Calculated values of surface energy, net spin moment per atom and work function for 8 films with (110) faces follow. Method: PBEsol, program: VASP 6.6.1.

```json
[
  {"crystal": "AlCo2Pt(110)", "crystal structure": "Pmmm", "film": "4.3 Å", "surface energy (J/m²)": 1.777, "net moment per atom (μB)": 0.83, "work function (eV)": 5.0},
  {"crystal": "AlFeCo2(110)", "crystal structure": "Heusler", "film": "4.0 Å", "surface energy (J/m²)": 2.550, "net moment per atom (μB)": 1.19, "work function (eV)": 4.8},
  {"crystal": "FeNi(110)", "crystal structure": "P4/mmm", "film": "5.3 Å", "surface energy (J/m²)": 2.743, "net moment per atom (μB)": 1.74, "work function (eV)": 4.8},
  {"crystal": "MnNi(110)", "crystal structure": "CsCl type", "film": "12.2 Å", "surface energy (J/m²)": 2.002, "net moment per atom (μB)": 2.16, "work function (eV)": 4.7},
  {"crystal": "CoNiSi2(110)", "crystal structure": "Pmm2", "film": "8.6 Å", "surface energy (J/m²)": 1.496, "net moment per atom (μB)": 0.00, "work function (eV)": 5.0},
  {"crystal": "MnRh2Sn(110)", "crystal structure": "Heusler", "film": "6.6 Å", "surface energy (J/m²)": 1.661, "net moment per atom (μB)": 1.11, "work function (eV)": 4.6},
  {"crystal": "Fe3Co(110)", "crystal structure": "P4/mmm", "film": "4.0 Å", "surface energy (J/m²)": 2.724, "net moment per atom (μB)": 2.40, "work function (eV)": 4.9},
  {"crystal": "MnFeNiPd(110)", "crystal structure": "P4mm", "film": "3.8 Å", "surface energy (J/m²)": 2.079, "net moment per atom (μB)": 2.02, "work function (eV)": 4.6}
]
```

The surface energy is highest for FeNi(110) at 2.743 J/m² and lowest for CoNiSi2(110) at 1.496 J/m². Crystals with a higher surface energy mostly have a larger net spin moment per atom as well. Counterexample: AlFeCo2(110), surface energy 2.550 J/m², net spin moment per atom 1.19 μB, against MnNi(110), surface energy 2.002 J/m², net spin moment per atom 2.16 μB. The surface energy is higher for AlFeCo2(110), the net spin moment per atom smaller. For the remaining entries the mean surface energy is 1.734 J/m², against 2.524 J/m² for the 4 that contain iron.